## Films that contain silicon and their mean nearest-neighbour distance, work function, band gap and surface energy

Below are 8 films that contain silicon. Their mean nearest-neighbour distance, work function, band gap and surface energy were calculated with r2SCAN+D3(BJ)-ATM. The program was the unnamed code.

<table>
<tr><th>crystal</th><th>crystal structure</th><th>film</th><th>mean nearest-neighbour distance (Å)</th><th>work function (eV)</th><th>band gap (eV)</th><th>surface energy (J/m²)</th></tr>
<tr><td>RuSi(001)</td><td>P2_13</td><td>7.1 Å</td><td>2.40</td><td>4.642</td><td>0.000</td><td>2.58</td></tr>
<tr><td>ThGaSi(100)</td><td>I-4m2</td><td>6.2 Å</td><td>2.64</td><td>3.779</td><td>0.000</td><td>1.42</td></tr>
<tr><td>WSiGe(110)</td><td>I4mm</td><td>9.3 Å</td><td>2.54</td><td>4.338</td><td>0.000</td><td>2.38</td></tr>
<tr><td>TiWSi2Ge2(110)</td><td>F222</td><td>8.2 Å</td><td>2.51</td><td>4.237</td><td>0.000</td><td>2.20</td></tr>
<tr><td>Ti3MoSi2C6(100)</td><td>C2</td><td>9.7 Å</td><td>1.90</td><td>3.902</td><td>0.000</td><td>1.73</td></tr>
<tr><td>HfTiSi3Ge(100)</td><td>C2</td><td>4.3 Å</td><td>2.48</td><td>4.116</td><td>0.000</td><td>1.68</td></tr>
<tr><td>NbSiAs(100)</td><td>P4/nmm</td><td>5.2 Å</td><td>2.57</td><td>4.589</td><td>0.000</td><td>2.31</td></tr>
<tr><td>ThCu2Si2(100)</td><td>I4/mmm</td><td>4.1 Å</td><td>2.48</td><td>3.986</td><td>0.000</td><td>1.91</td></tr>
</table>

In this table the mean nearest-neighbour distance and the surface energy show no clear relation. The mean nearest-neighbour distance ranges from 1.90 Å for Ti3MoSi2C6(100) to 2.64 Å for ThGaSi(100).